Here are 11 crystals of space group I-4m2 with their volume per atom and formation energy. The values come from PBEsol calculations run in VASP. The mean atomic mass doesn't come out of the calculations at all. It is fixed by the formula.

| crystal | volume per atom (Å³) | formation energy (eV/atom) | mean atomic mass (u) |
|---|---|---|---|
| Ta2Nb2CN2 | 11.83 | -0.968 | 84.0 |
| HfMoN | 13.10 | -0.914 | 96.1 |
| Cd5TeSe2S2 | 27.89 | -0.532 | 91.2 |
| In2SnSe4 | 25.62 | -0.385 | 94.9 |
| Ga3PN2 | 13.90 | -0.354 | 44.7 |
| GeSb2Se4 | 25.42 | -0.170 | 90.3 |
| GeAs2Te2S2 | 22.69 | 0.082 | 77.4 |
| Si3Ge5Pb2 | 24.86 | 0.194 | 86.2 |
| WSi2C3 | 11.24 | 0.251 | 46.0 |
| Ge4C | 17.87 | 0.419 | 60.5 |
| Ge2Pb3C | 26.83 | 0.804 | 129.8 |

Comparing the mean atomic mass with the formation energy across the table, there is no clear pattern. Taking the 3 crystals that contain nitrogen as one group, their mean formation energy is -0.745 eV/atom, while the other crystals average 0.083 eV/atom.